Here are the degree of spin polarisation near the Fermi level and volume per atom I calculated for 18 crystals that contain boron, using PBEsol as implemented in Quantum ESPRESSO.

```
crystal          degree of spin polarisation (%)  volume per atom (Å³)
Cr3TlB4 (Pmmm)                              0.33                  9.68
Mg2MnB6 (C2/m)                              1.46                  8.72
MnCrB7C (Pm)                                1.94                  7.06
MnB (I4_1/amd)                             21.05                  8.02
FeCuBC (Amm2)                              22.34                  8.04
MnCrB8 (C2/m)                              32.09                  7.23
TaMnB2 (Amm2)                              34.70                  9.72
VMnB2 (Amm2)                               35.16                  8.44
FeNiB (Ima2)                               37.49                  8.64
MnCoB2 (P2_1/m)                            50.12                  7.81
FeB (Cmcm)                                 50.45                  7.74
Co2B (I4/mcm)                              51.81                  8.38
Co4BC (I422)                               55.86                  8.25
Fe2CoNiB4 (Pm)                             61.14                  7.64
FeCoB2 (Pmn2_1)                            68.48                  7.63
FeCoB2 (P2_1/m)                            69.05                  7.62
FeB (I4_1/amd)                             69.58                  7.79
VMnB2O6 (R-3)                             100.00                  8.95
```

No crystal in the table has a degree of spin polarisation near the Fermi level above that of VMnB2O6, which is 100.00 %, or below that of Cr3TlB4, which is 0.33 %. In this set of crystals, knowing the degree of spin polarisation near the Fermi level tells you little about the volume per atom. Among the crystals that contain chromium, of which there are 3, the mean degree of spin polarisation near the Fermi level comes to 11.45 %. The other crystals have a mean of 48.58 %.